The table lists lattice parameter a, band gap, Fermi velocity and formation energy for 9 crystals with the half-Heusler structure that contain tin. All values were calculated with PBEsol in Quantum ESPRESSO 7.5.

```
crystal   a (Å)  band gap (eV)  mean Fermi velocity (×10⁵ m/s)  formation energy (eV/atom)
HfAgSn   6.5877          0.000                             5.1                        0.19
NaScSn   6.6878          0.000                             4.3                        0.16
InAgSn   6.6986          0.000                             9.8                        0.11
ScInSn   6.8025          0.000                             4.1                       -0.01
InAuSn   6.5841          0.000                            10.9                       -0.21
InNiSn   6.1282          0.000                             9.4                       -0.22
HfPtSn   6.4259          0.000                             6.4                       -0.25
LiScSn   6.2393          0.000                             3.8                       -0.39
InPtSn   6.4073          0.000                            10.5                       -0.50
```

The largest lattice parameter a in the table is that of ScInSn, 6.8025 Å. The smallest is that of InNiSn, 6.1282 Å. Sorting by lattice parameter a gives a rough picture of the formation energy. Crystals with a larger lattice parameter a mostly also have a higher formation energy. The tendency does not hold for every pair. For ScInSn, the lattice parameter a is larger than for HfAgSn (6.8025 Å and 6.5877 Å), but the formation energy is lower (-0.01 eV/atom and 0.19 eV/atom). For HfAgSn the lattice parameter a is 6.5877 Å, and for InAuSn it is 6.5841 Å. These are close. The formation energy is 0.19 eV/atom and -0.21 eV/atom, which is a clear difference.